### Maximum atomic spin moment and gap between filled and empty levels of point defects in crystals that contain sodium

For 9 point defects in crystals that contain sodium, the maximum atomic spin moment and gap between filled and empty levels were calculated with r2SCAN using VASP and are given below. The geometries were taken from an earlier relaxation with PBE.

```
crystal    crystal structure                                                                         defect  max. spin moment of an atom (μB)  gap between filled and empty levels (eV)
KNa2AuO2                Pnnm                                                    K vacancy, cell of 23 atoms                              0.13                                      0.00
NaLiTa2O4              P-3m1  Na-on-Ta antisite, −0.8% biaxial strain in the (0001) plane, cell of 32 atoms                              0.39                                      0.00
Na3LiI4                P-43m                                                   Li vacancy, cell of 31 atoms                              0.13                                      0.00
NaLiCl2O8               Amm2                                                     Te-doped, cell of 24 atoms                              0.17                                      0.00
Na2WO4                spinel                                                      V-doped, cell of 28 atoms                              0.24                                      0.16
Na3SbSe3               P2_13                                            Se-on-Sb antisite, cell of 28 atoms                              0.17                                      0.44
Cs2Na2TeS               P4mm                                                     Sb-doped, cell of 24 atoms                              0.29                                      0.45
Na2ZnSe2                Ibam                                                                          25% N                              0.57                                      0.77
K3NaCr2O8              P-3m1                                                   Cr vacancy, cell of 27 atoms                              1.42                                      2.09
```

Crystals that contain lithium, 3 in number, average 0.00 eV in gap between filled and empty levels, while the remaining crystals average 0.65 eV. Crystals with a larger maximum atomic spin moment tend to have a larger gap between filled and empty levels as well. One departure is seen for the Na-on-Ta antisite in NaLiTa2O4, whose maximum atomic spin moment of 0.39 μB is larger than the 0.17 μB of the Se-on-Sb antisite in Na3SbSe3, while its gap between filled and empty levels of 0.00 eV is smaller than the 0.44 eV of the Se-on-Sb antisite in Na3SbSe3.